**Calculated lattice parameter a and minimum optical phonon frequency of crystals of space group R3m that contain carbon**

This table lists the lattice parameter a and minimum optical phonon frequency of 10 crystals of space group R3m that contain carbon. All values were calculated with PBEsol in Quantum ESPRESSO.

| crystal | a (Å) | min. optical phonon at Γ (cm⁻¹) |
|---|---|---|
| ZrVC2 | 3.369 | 140 |
| TiWCN | 3.026 | 177 |
| NaCSN | 4.058 | 87 |
| Al2TeC | 3.624 | 108 |
| HfSiC2 | 3.282 | 124 |
| ZrSiC2 | 3.286 | 129 |
| TiSiC2 | 3.169 | 164 |
| In2CS | 3.790 | 66 |
| CuTeCN | 4.268 | 114 |
| ZrGeC2 | 3.375 | 97 |

A rough rule holds in this set. A higher minimum optical phonon frequency tends to come with a smaller lattice parameter a. Treat it as a tendency only. The trend does not hold for every pair. Compare ZrVC2 with HfSiC2. The minimum optical phonon frequency of ZrVC2 is 140 cm⁻¹, that of HfSiC2 is 124 cm⁻¹. But the lattice parameter a of ZrVC2 is larger, at 3.369 Å against 3.282 Å.

These results say nothing about whether each crystal can be made. A few of them are known only on paper.